The maximum atomic spin moment, work function and density of states near the Fermi level of 8 films that contain arsenic were computed with LDA. SIESTA was used for all runs, and the table shows the results. All structures come from an earlier relaxation with PBE.

```
crystal	crystal structure	film	max. spin moment of an atom (μB)	work function (eV)	DOS within 0.2 eV of the Fermi level (states/eV per atom)
CoAs(001)	Pnma	8.8 Å	0.00	4.98	0.6
BaCo2As2(101)	I4/mmm	11.4 Å	0.01	3.94	0.8
SrFe2As2(101)	I4/mmm	7.5 Å	2.03	4.00	0.9
Fe2As(100)	P4/nmm	3.7 Å	2.45	4.66	0.9
MnCoAs2(100)	Pmn2_1	3.4 Å	2.58	5.04	0.9
Mn3AsP2(100)	–	8 Å, As at the surface	2.74	4.93	0.9
Mn2AlAs(100)	P2_1	14.1 Å	2.85	4.31	0.8
MnNiAs(110)	half-Heusler	8.0 Å	4.02	4.44	0.4
```

The maximum atomic spin moment ranges from 0.00 μB for CoAs(001) to 4.02 μB for MnNiAs(110). Here the maximum atomic spin moment and the density of states near the Fermi level seem unrelated. Neither tracks the other in a clear way. Of the crystals in the table, 3 contain cobalt. They average 0.86 μB in maximum atomic spin moment. The remaining crystals average 2.82 μB.